**Calculated band gaps of crystals that contain phosphorus**

Using VASP 6.6.1 with G0W0@PBE, I calculated the band gaps of 17 crystals that contain phosphorus, and these are the values. I used structures that had been relaxed beforehand with r2SCAN. Unlike the other columns, the mean atomic mass follows directly from the formula.

```
crystal        structure  mean atomic mass (u)  band gap (eV)
Al3GaSb3P             Pm                 68.37            1.0
Ga4As3P            P-43m                 66.83            1.6
AlIn2AsP2           P3m1                 65.58            1.3
GaIn2P3             Imm2                 65.38            1.5
Ga2AsP               R3m                 61.34            1.8
Ga2InP3             P3m1                 57.86            1.7
Al3GaSbAs2P           Pm                 56.66            1.3
AlGaIn2P4          P-4m2                 56.28            2.0
AlGaIn2P4          P-42m                 56.28            1.9
RuP2                Pnnm                 54.34            0.9
Al2Ga4As3P3           Pm                 54.21            1.7
AlInP2             P-4m2                 50.94            2.1
AlB2As2P            P3m1                 38.24            1.4
Mg2SiGeP4            I-4                 34.15            2.1
Si3P4              P-43m                 29.74            0.9
AlBP2              P-4m2                 24.93            1.5
BP           zinc blende                 20.89            1.9
```

Knowing the band gap of a crystal here says little about its mean atomic mass.